Listed below are the shear modulus, bulk modulus and formation energy of 20 crystals that contain oxygen, as calculated using MACE-MPA-0 and the MACE code. Unlike the other columns, the mean atomic mass is determined by the formula alone and is not a result of the calculations.

```json
[
  {"crystal": "ZnSnBi2O6", "structure": "R3", "mean atomic mass (u)": 69.8, "shear modulus (GPa)": 16.1, "bulk modulus (GPa)": 80, "formation energy (eV/atom)": -1.516},
  {"crystal": "Na6Te5O", "structure": "P31m", "mean atomic mass (u)": 66.0, "shear modulus (GPa)": 5.6, "bulk modulus (GPa)": 20, "formation energy (eV/atom)": -0.831},
  {"crystal": "LiAgIr2O6", "structure": "R3", "mean atomic mass (u)": 59.5, "shear modulus (GPa)": 53.9, "bulk modulus (GPa)": 160, "formation energy (eV/atom)": -0.863},
  {"crystal": "La2AlRuO6", "structure": "R-3", "mean atomic mass (u)": 50.2, "shear modulus (GPa)": 53.6, "bulk modulus (GPa)": 175, "formation energy (eV/atom)": -2.830},
  {"crystal": "Sr2ZrSnO6", "structure": "P4/mmm", "mean atomic mass (u)": 48.1, "shear modulus (GPa)": 83.6, "bulk modulus (GPa)": 145, "formation energy (eV/atom)": -2.846},
  {"crystal": "Nb2Cd2O7", "structure": "Fd-3m", "mean atomic mass (u)": 47.5, "shear modulus (GPa)": 73.0, "bulk modulus (GPa)": 152, "formation energy (eV/atom)": -2.194},
  {"crystal": "GaInO3", "structure": "R3m", "mean atomic mass (u)": 46.5, "shear modulus (GPa)": 66.8, "bulk modulus (GPa)": 158, "formation energy (eV/atom)": -1.457},
  {"crystal": "Y2ZrO5", "structure": "Pnma", "mean atomic mass (u)": 43.6, "shear modulus (GPa)": 54.3, "bulk modulus (GPa)": 115, "formation energy (eV/atom)": -3.604},
  {"crystal": "SrCaRh3O8", "structure": "R3m", "mean atomic mass (u)": 43.4, "shear modulus (GPa)": 33.1, "bulk modulus (GPa)": 107, "formation energy (eV/atom)": -1.617},
  {"crystal": "Sr2SbPO6", "structure": "Fm-3m", "mean atomic mass (u)": 42.4, "shear modulus (GPa)": 34.3, "bulk modulus (GPa)": 131, "formation energy (eV/atom)": -2.217},
  {"crystal": "YAsO3", "structure": "R3m", "mean atomic mass (u)": 42.4, "shear modulus (GPa)": 21.7, "bulk modulus (GPa)": 71, "formation energy (eV/atom)": -2.548},
  {"crystal": "Ga2CO", "structure": "P3m1", "mean atomic mass (u)": 41.9, "shear modulus (GPa)": 50.0, "bulk modulus (GPa)": 116, "formation energy (eV/atom)": -0.509},
  {"crystal": "Mg3ZnCd2O6", "structure": "C2/m", "mean atomic mass (u)": 38.3, "shear modulus (GPa)": 64.2, "bulk modulus (GPa)": 138, "formation energy (eV/atom)": -1.986},
  {"crystal": "CuScO2", "structure": "R-3m", "mean atomic mass (u)": 35.1, "shear modulus (GPa)": 42.5, "bulk modulus (GPa)": 138, "formation energy (eV/atom)": -2.509},
  {"crystal": "Mg2Zn3O5", "structure": "R3m", "mean atomic mass (u)": 32.5, "shear modulus (GPa)": 44.2, "bulk modulus (GPa)": 125, "formation energy (eV/atom)": -2.040},
  {"crystal": "YAl6InO12", "structure": "P1", "mean atomic mass (u)": 27.9, "shear modulus (GPa)": 69.4, "bulk modulus (GPa)": 156, "formation energy (eV/atom)": -2.966},
  {"crystal": "Sc2O3", "structure": "Pnma", "mean atomic mass (u)": 27.6, "shear modulus (GPa)": 62.7, "bulk modulus (GPa)": 137, "formation energy (eV/atom)": -3.534},
  {"crystal": "GaBO3", "structure": "R-3c", "mean atomic mass (u)": 25.7, "shear modulus (GPa)": 98.7, "bulk modulus (GPa)": 185, "formation energy (eV/atom)": -2.282},
  {"crystal": "MgTiO3", "structure": "R3c", "mean atomic mass (u)": 24.0, "shear modulus (GPa)": 75.7, "bulk modulus (GPa)": 155, "formation energy (eV/atom)": -3.092},
  {"crystal": "TiSiO4", "structure": "I4_1md", "mean atomic mass (u)": 23.3, "shear modulus (GPa)": 140.8, "bulk modulus (GPa)": 244, "formation energy (eV/atom)": -2.921}
]
```

- The bulk modulus is highest for TiSiO4 (244 GPa) and lowest for Na6Te5O (20 GPa).
- The bulk modulus tends to be higher where the shear modulus is higher, although the trend is not strict.
- Not all crystals follow this pattern. The shear modulus is higher for Sr2ZrSnO6 (83.6 GPa) than for La2AlRuO6 (53.6 GPa), whereas the bulk modulus of Sr2ZrSnO6 (145 GPa) is lower than that of La2AlRuO6 (175 GPa).